**Change in volume per atom, density of states near the Fermi level and distance to the site's neighbours across cadmium-doped crystals**

This memo reports change in volume per atom, density of states near the Fermi level and distance to the site's neighbours for 9 cadmium-doped crystals. All values come from r2SCAN calculations in GPAW.

| crystal | crystal structure | defect | change in volume (%) | DOS within 0.4 eV of the Fermi level (states/eV per atom) | mean distance to neighbours (Å) |
|---|---|---|---|---|---|
| TiAlCu2 | Heusler | Cd-doped, cell of 32 atoms | 1.022 | 0.400 | 2.6703 |
| MgCuSn | half-Heusler | Cd-doped, cell of 24 atoms | 0.491 | 0.311 | 2.6913 |
| Li2GaAu | F-43m | Cd-doped, cell of 32 atoms | 1.779 | 0.283 | 2.7925 |
| TaNbGa6 | P4/mmm | Cd-doped, cell of 32 atoms | 1.185 | 0.176 | 2.8539 |
| GaFe3 | Cu3Au type | Cd-doped, cell of 32 atoms | 1.609 | 0.514 | 2.6524 |
| Al10WMo | P312 | Cd-doped, cell of 36 atoms | 1.283 | 0.205 | 2.8314 |
| Li8AlGa3Rh4 | P-43m | Cd-doped, cell of 32 atoms | 1.979 | 0.314 | 2.6918 |
| AlInAs2 | P-3m1 | Cd-doped, cell of 36 atoms | 1.212 | 0.359 | 2.7805 |
| NaGa4 | I4/mmm | Cd-doped, cell of 25 atoms | 0.185 | 0.242 | 3.3539 |

At 3.3539 Å, the distance to the site's neighbours of Cd-doped NaGa4 is the largest in the set. Cd-doped GaFe3 has the smallest, 2.6524 Å. A larger distance to the site's neighbours usually goes with a lower density of states near the Fermi level in this set. One exception is Cd-doped AlInAs2 compared with Cd-doped MgCuSn. Its distance to the site's neighbours is larger (2.7805 Å against 2.6913 Å), while its density of states near the Fermi level is higher (0.359 states/eV per atom against 0.311 states/eV per atom).